Table of densities of states near the Fermi level for crystals that contain copper

I calculated the densities of states near the Fermi level for 13 crystals that contain copper with OFR2, using VASP 6.6.1, and list the results below. The crystal structures were relaxed beforehand with r2SCAN. The mean atomic mass column comes from the formula alone, not from the calculations.

```
crystal	structure	DOS within 0.2 eV of the Fermi level (states/eV per atom)	mean atomic mass (u)
Cu7W	Fm-3m	1.02	79
Cu7Au	P-6m2	0.34	80
CuGeAsSe	R3m	0.16	73
Cu3Sn	Pmmn	0.27	77
Cu8Ru	I4/mmm	0.69	68
CoCu7	P-6m2	0.50	63
AlCu7	P-6m2	0.26	59
VCu3	P6_3/mmc	0.89	60
ZnCuTe2	P3m1	0.50	96
Cu3BiS4	I-42m	0.65	66
Al6Cu3Ir	P3m1	0.18	54
Fe7Cu	Fm-3m	0.92	57
CuPd	R-3m	0.48	85
```

I find the largest value of density of states near the Fermi level for Cu7W, 1.02 states/eV per atom, and the smallest for CuGeAsSe, 0.16 states/eV per atom. For these crystals, density of states near the Fermi level and mean atomic mass appear unrelated.